This table holds the surface energy and band gap for 9 films that contain indium. None of it is measured: the numbers were computed with AM05, using SIESTA.

```
crystal	crystal structure	film	surface energy (J/m²)	band gap (eV)
GaIn4As4P(100)	I-4m2	8.4 Å	0.54	1.0
InN(110)	zinc blende	5.4 Å	1.40	0.7
InCu2Sb(11-20)	P-6m2	12.6 Å	1.01	0.0
KInTe2(101)	I4/mcm	11.3 Å	0.33	1.3
In2O3(0001)	P3_121	7.4 Å	1.30	0.7
InNi2Sb(100)	Pmn2_1	7.6 Å	1.31	0.0
GaIn2Sb3(11-20)	P3m1	4.5 Å	0.34	1.2
Li3In2(10-11)	R-3m	3.9 Å	0.80	0.0
InCoCuAu(110)	F-43m	4.3 Å	1.42	0.0
```

The surface energy ranges from 0.33 J/m² for KInTe2(101) up to 1.42 J/m² for InCoCuAu(110). On the whole, the surface energy goes down as the band gap goes up. Expect some exceptions. Take InN(110) (band gap 0.7 eV, surface energy 1.40 J/m²) and InCu2Sb(11-20) (band gap 0.0 eV, surface energy 1.01 J/m²). The first has the larger band gap, but its surface energy is higher, which goes against the trend. Another case is In2O3(0001) against Li3In2(10-11). With 0.7 eV, In2O3(0001) has a larger band gap than Li3In2(10-11) with 0.0 eV, and still the surface energy of In2O3(0001), 1.30 J/m², is higher than that of Li3In2(10-11), 0.80 J/m².